## Calculated density of states near the Fermi level and mean nearest-neighbour distance of crystals that contain germanium

The table below gives the density of states near the Fermi level and mean nearest-neighbour distance of 14 crystals that contain germanium, as calculated with PBEsol in GPAW.

| crystal | DOS within 0.2 eV of the Fermi level (states/eV per atom) | mean nearest-neighbour distance (Å) |
|---|---|---|
| Mn3GeC (Pm-3m) | 0.6 | 2.032 |
| Ge5C3 (P3m1) | 0.3 | 2.042 |
| NbSiGeC (P3m1) | 0.3 | 2.084 |
| CoPdGe2 (Pmn2_1) | 0.4 | 2.383 |
| Ti3Co3SiGe2 (P-62m) | 0.8 | 2.424 |
| IrRuGe (P4/nmm) | 1.4 | 2.465 |
| SiGeSn (P3m1) | 0.1 | 2.494 |
| PdSiGe (P4/nmm) | 0.5 | 2.525 |
| HfNb3Si2Ge2 (Pm) | 0.6 | 2.547 |
| PdGe (I-4m2) | 0.5 | 2.550 |
| TiNbSi3Ge (C2) | 0.3 | 2.560 |
| LiYZn4Ge4 (P4mm) | 0.2 | 2.569 |
| Ti3Ta3SiGe2 (P-62m) | 0.8 | 2.576 |
| TaGe2 (Fddd) | 0.4 | 2.626 |

For the crystals listed, knowledge of the density of states near the Fermi level gives little indication of the mean nearest-neighbour distance.